Listed below are the Fermi velocity and density of states near the Fermi level of 12 crystals that contain ruthenium, as calculated with HSE06 in the unnamed code. For the crystal structures, a prior relaxation with r2SCAN was used. The column for mean atomic mass comes straight from the formula of each crystal, not from the calculations.

| crystal | mean Fermi velocity (×10⁵ m/s) | DOS within 0.2 eV of the Fermi level (states/eV per atom) | mean atomic mass (u) |
|---|---|---|---|
| TaCuRu2 (Heusler) | 3.3 | 1.0 | 111.7 |
| VRu (CsCl type) | 3.9 | 1.2 | 76.0 |
| PtRu (WC type) | 4.3 | 1.1 | 148.1 |
| TiTaRu2 (Heusler) | 4.3 | 0.5 | 107.7 |
| NiRu (P4/nmm) | 4.9 | 1.0 | 79.9 |
| TaRu3 (Cu3Au type) | 6.0 | 0.9 | 121.0 |
| PdRu (P4/nmm) | 6.1 | 0.8 | 103.7 |
| AlRu (CsCl type) | 6.7 | 0.6 | 64.0 |
| IrRu (WC type) | 7.1 | 0.7 | 146.6 |
| IrRuWMo (Pmmm) | 7.4 | 0.6 | 143.3 |
| IrRu (P4/nmm) | 7.8 | 0.7 | 146.6 |
| Al2RhRu (Heusler) | 11.3 | 0.2 | 64.5 |

As a tendency, Fermi velocity drops as density of states near the Fermi level grows. Entries with a higher density of states near the Fermi level generally show a lower Fermi velocity. One exception is PdRu: its density of states near the Fermi level is higher than that of TiTaRu2 (0.8 states/eV per atom against 0.5 states/eV per atom), yet its Fermi velocity is higher, at 6.1 ×10⁵ m/s against 4.3 ×10⁵ m/s.